Computed distance to the site's neighbours and maximum atomic spin moment of point defects in crystals that contain molybdenum

For 16 point defects in crystals that contain molybdenum, the distance to the site's neighbours and maximum atomic spin moment given below were calculated with PBEsol using VASP 6.6.1.

| crystal | crystal structure | defect | mean distance to neighbours (Å) | max. spin moment of an atom (μB) |
|---|---|---|---|---|
| TaWMoN3 | R3 | Mn-doped, cell of 24 atoms | 2.2216 | 3.22 |
| TaMoN2 | P-3m1 | Mn-doped, cell of 36 atoms | 2.1765 | 3.02 |
| Rb2AgMoCl6 | Fm-3m | Se-doped, cell of 30 atoms | 2.4655 | 2.37 |
| MoSiC2 | P-4m2 | 25% Cr | 1.9918 | 2.17 |
| MoB | Cmcm | Mn-doped, cell of 28 atoms | 2.2810 | 1.99 |
| K2MoCl6 | Fm-3m | In-doped, cell of 36 atoms | 2.5068 | 1.35 |
| Ru4Mo | P-6m2 | 12.5% Co | 2.6174 | 1.17 |
| MoPO5 | P4/n | 5% N | 1.6710 | 0.76 |
| MgMoO4 | P2/c | 12.5% P | 2.2222 | 0.47 |
| Co2Mo | I4_1/amd | W-doped, −1.2% biaxial strain in the (001) plane, cell of 24 atoms | 2.7270 | 0.46 |
| W3MoO12 | P4 | 8.33% N | 1.8096 | 0.40 |
| Rb2MoO4 | C2/m | V-doped, cell of 28 atoms | 1.7162 | 0.28 |
| WMoS4 | – | 16.7% In, sheet | 2.5764 | 0.21 |
| CaCdMo2O8 | I-4 | Nb-doped, cell of 24 atoms | 1.8677 | 0.11 |
| NbCo4Mo | F-43m | Sc-doped, cell of 24 atoms | 2.7933 | 0.03 |
| AlMoB | Cmcm | Mn-doped, cell of 30 atoms | 2.2871 | 0.02 |

The maximum atomic spin moment is largest for Mn-doped TaWMoN3, with 3.22 μB, and smallest for Mn-doped AlMoB, with 0.02 μB. The maximum atomic spin moment does not follow the distance to the site's neighbours in any evident manner here. Averaged over the 5 crystals that contain oxygen, the maximum atomic spin moment is 0.40 μB, compared with 1.46 μB for the remaining entries.